We calculated the density of states near the Fermi level and work function of 13 films with (11-20) faces that contain nitrogen with PBE in VASP 6.6.1. The table gives the values.

| crystal | crystal structure | film | DOS within 0.2 eV of the Fermi level (states/eV per atom) | work function (eV) |
|---|---|---|---|---|
| ZrHfCN(11-20) | R3m | 8.2 Å | 0.3 | 3.150 |
| Ti2NCl(11-20) | P-6m2 | 6.0 Å | 0.9 | 3.210 |
| Ca6Mg4N5(11-20) | – | 9 Å, Mg at the surface | 0.4 | 3.244 |
| Ti4Al2CN(11-20) | P-3m1 | 4.5 Å | 0.8 | 3.737 |
| Nb3CN2(11-20) | P-6m2 | 4.5 Å | 0.9 | 3.831 |
| NbMoCN(11-20) | P6_3mc | 7.3 Å | 0.7 | 3.848 |
| Hf2Nb3N5(11-20) | – | 8 Å, Hf at the surface | 0.6 | 3.909 |
| TaVN2(11-20) | P-6m2 | 4.3 Å | 1.0 | 3.938 |
| Ta5Nb2N7(11-20) | – | 10 Å, Nb at the surface | 0.4 | 4.018 |
| NbN(11-20) | – | 9 Å, Nb at the surface | 0.6 | 4.071 |
| TaNbN2(11-20) | P-6m2 | 5.9 Å | 0.6 | 4.195 |
| TaW2N3(11-20) | P-6m2 | 8.7 Å | 0.5 | 4.430 |
| In2CN(11-20) | R-3m | 6.7 Å | 0.6 | 4.708 |

In this set, the work function was largest for In2CN(11-20), with 4.708 eV, and smallest for ZrHfCN(11-20), with 3.150 eV. Within this set, knowing the work function of a crystal said little about its density of states near the Fermi level. Although their work function was almost equal, at 3.150 eV for ZrHfCN(11-20) and 3.210 eV for Ti2NCl(11-20), the density of states near the Fermi level differed clearly, with 0.3 states/eV per atom for ZrHfCN(11-20) and 0.9 states/eV per atom for Ti2NCl(11-20). Averaged over the 4 crystals that contain tantalum, the work function was 4.145 eV. For the other crystals, the mean was 3.745 eV.